Computed volume per atom, minimum direct gap and effective electron mass for a set of crystals that contain bismuth

Here the calculated volume per atom, minimum direct gap and effective electron mass are shown for 16 crystals that contain bismuth. The values come from r2SCAN+rVV10 calculations carried out in VASP. No calculation is involved in the mean atomic mass, which is obtained from the formula. These results do not tell whether every crystal listed can actually be made. Some are known only from calculations.

| crystal | volume per atom (Å³) | minimum direct gap (eV) | electron mass (mₑ) | mean atomic mass (u) |
|---|---|---|---|---|
| GeBiSbTe4 (Pm) | 32.06 | 0.37 | 0.212 | 130.54 |
| Ge2Bi2Se5 (P-3m1) | 25.92 | 0.60 | 0.168 | 106.45 |
| CoBiS3 (C2/m) | 21.87 | 0.62 | 0.243 | 72.82 |
| GeBiSb3S7 (P3m1) | 23.86 | 0.63 | 0.238 | 72.61 |
| Bi2Te3 (R-3m) | 35.11 | 0.68 | 0.121 | 160.15 |
| Ca3BiN (Pm-3m) | 23.29 | 0.70 | 0.181 | 68.64 |
| Pb4Bi4Te5Se5 (Pm) | 31.77 | 0.85 | 0.221 | 149.87 |
| NbPb2BiO6 (Pmm2) | 16.57 | 1.79 | 0.542 | 81.23 |
| BiFeO3 (R3c) | 12.24 | 1.87 | 3.434 | 62.56 |
| BiSI (Pnma) | 31.00 | 2.09 | 0.349 | 122.65 |
| BiIO (P4/nmm) | 24.55 | 2.16 | 0.299 | 117.29 |
| BiIO (Pnma) | 25.45 | 2.44 | 0.474 | 117.29 |
| BiI3 (P-31m) | 43.19 | 2.56 | 0.391 | 147.42 |
| Bi2BrClO2 (P4mm) | 19.74 | 3.05 | 0.370 | 94.22 |
| BiClO (P4/nmm) | 18.59 | 3.38 | 0.358 | 86.81 |
| Hg3Bi2S2Cl8 (C2/m) | 26.50 | 3.44 | 1.454 | 91.16 |

In this table, a larger effective electron mass mostly goes along with a larger minimum direct gap. BiClO and BiFeO3 are one counterexample. The effective electron mass of BiFeO3 (3.434 mₑ) is larger than that of BiClO (0.358 mₑ), but the minimum direct gap of BiFeO3 (1.87 eV) is smaller than that of BiClO (3.38 eV).